Values of density of states near the Fermi level and work function in films with (100) faces

The table below lists the density of states near the Fermi level and work function of 13 films with (100) faces, all calculated with PW91 in SIESTA. We used structures that had previously been relaxed with PBEsol.

\begin{tabular}{lrrrr}
\hline
crystal & crystal structure & film & DOS within 0.2 eV of the Fermi level (states/eV per atom) & work function (eV) \\
\hline
CoNi2Si6(100) & Immm & 5.7 Å & 0.572 & 4.8 \\
Ta2NbC3(100) & C2/m & 6.7 Å & 0.304 & 3.2 \\
NiCu2Sn(100) & Pmmn & 8.6 Å & 0.492 & 4.5 \\
KMnCoAs2(100) & I-4m2 & 7.6 Å & 0.377 & 3.6 \\
WMoO4(100) & Cmmm & 13.9 Å & 0.396 & 5.4 \\
Sr2HfRuO6(100) & I4/m & 8.4 Å & 0.178 & 4.1 \\
SrSnP(100) & P4/nmm & 6.5 Å & 0.240 & 3.0 \\
InNi2Bi(100) & Pmn2\_1 & 6.0 Å & 0.696 & 4.2 \\
V2Ga5(100) & P4/mbm & 8.9 Å & 0.821 & 4.1 \\
LaNi2Ge2(100) & I4/mmm & 4.2 Å & 0.889 & 3.7 \\
Sc3CoC4(100) & Immm & 5.1 Å & 0.878 & 3.4 \\
BaSrRuO4(100) & I4mm & 9.7 Å & 0.688 & 2.7 \\
CaGa(100) & Cmcm & 5.9 Å & 0.397 & 2.1 \\
\hline
\end{tabular}

We find no clear relation between the work function and the density of states near the Fermi level in this table. At the top end of the work function values sits WMoO4(100) with 5.4 eV. At the bottom end is CaGa(100) with 2.1 eV. The mean work function is 4.3 eV among the 4 entries that contain nickel and 3.5 eV among those that do not.